Table of band gap on the k-point mesh and volume per atom for crystals that contain vanadium

Calculations with PBE+U in VASP gave the band gap on the k-point mesh and volume per atom of 15 crystals that contain vanadium shown in the table. A gap below 0.1 eV counts as zero. The mean atomic mass listed for each crystal follows directly from its formula. Whether each crystal can be synthesised is not determined by calculations of this kind, and some of them are hypothetical.

| crystal | structure | mean atomic mass (u) | gap on the k-point mesh (eV) | volume per atom (Å³) |
|---|---|---|---|---|
| Na2V2NiO7 | P1 | 27 | 3.1 | 15.35 |
| V2CoP4O14 | P-1 | 24 | 2.0 | 12.09 |
| K2V3O8 | P4bm | 28 | 2.1 | 17.23 |
| V4CdO8 | C2/m | 34 | 0.9 | 13.22 |
| Ba4NaV3O12 | Im-3m | 46 | 1.6 | 13.34 |
| VPb3O4F3 | R3 | 72 | 3.6 | 20.90 |
| NaV4O10 | C2/m | 26 | 0.0 | 13.41 |
| K2NaVO3 | P4_2/mnm | 29 | 1.9 | 17.50 |
| NaVAlO4 | Imma | 24 | 2.0 | 11.01 |
| VNiF5 | C2/c | 29 | 2.4 | 13.11 |
| SrV2MnO8 | P2_1/m | 31 | 0.9 | 14.39 |
| VMnZn2F10 | P2_1/c | 30 | 0.6 | 13.37 |
| Eu2V2O5 | Ima2 | 54 | 0.8 | 14.18 |
| Tb2VMnO6 | P2_1/c | 52 | 1.3 | 12.02 |
| V3Fe3O8 | C2/m | 32 | 1.4 | 11.42 |

The values of band gap on the k-point mesh give no clear indication of volume per atom here. Among the crystals listed, volume per atom is largest for VPb3O4F3 and smallest for NaVAlO4, with 20.90 Å³ and 11.01 Å³ respectively.